**Crystals that contain sulfur and their density, formation energy, mean nearest-neighbour distance and net spin moment per atom**

For 8 crystals that contain sulfur, the density, formation energy, mean nearest-neighbour distance and net spin moment per atom were calculated with LDA, using VASP 6.6.1, and the results are collected in the following table.

```
crystal,density (g/cm³),formation energy (eV/atom),mean nearest-neighbour distance (Å),net moment per atom (μB)
ReWSe3S (P3m1),9.445,-0.435,2.47,0.00
VWTe2SeS (P3m1),8.086,-0.499,2.51,0.11
VWTe2S2 (P3m1),7.694,-0.589,2.47,0.10
TiMoTeS3 (P3m1),5.370,-0.988,2.45,0.00
La2AlRuS6 (P4/mmm),5.163,-1.313,2.47,0.12
Cs2FeS2 (Ibam),4.481,-0.938,2.68,0.76
Cs2MnS2 (Ibam),4.255,-0.949,2.80,1.00
CaMnSO2 (P4/mmm),4.156,-1.909,2.10,0.00
```

On the whole, the crystals with the larger mean nearest-neighbour distance are also those with the larger net spin moment per atom. VWTe2SeS and La2AlRuS6 form an exception: with mean nearest-neighbour distance values of 2.51 Å and 2.47 Å, the net spin moment per atom of VWTe2SeS (0.11 μB) is smaller than that of La2AlRuS6 (0.12 μB).